We look at 6 crystals that contain hafnium. The table gives their band gap and effective electron mass. The values were calculated in GPAW 26.7.0 with MS2. Note the mean atomic mass column. It is taken from the formula, not from the calculations.

| crystal | structure | band gap (eV) | mean atomic mass (u) | electron mass (mₑ) |
|---|---|---|---|---|
| HfO2 | fluorite | 4.002 | 70 | 0.8 |
| HfSnO4 | P-4m2 | 2.202 | 60 | 0.3 |
| HfSnO3 | cubic perovskite | 1.742 | 69 | 0.2 |
| HfPbN2 | P4/nmm | 0.594 | 103 | 0.2 |
| HfMnIrGe | F-43m | 0.377 | 125 | 0.4 |
| HfC | zinc blende | 0.371 | 95 | 0.4 |

Of all the crystals, HfO2 has the largest band gap. It is 4.002 eV. At the other end stands HfC, with 0.371 eV. Crystals with a larger band gap mostly have a lower mean atomic mass. The trend has exceptions. One is HfO2. Its band gap is 4.002 eV, above the 2.202 eV of HfSnO4. But its mean atomic mass, 70 u, is higher than the 60 u of HfSnO4. A similar band gap does not mean a similar mean atomic mass. HfMnIrGe and HfC show this. Their band gap values are 0.377 eV and 0.371 eV. Their mean atomic mass values are 125 u and 95 u.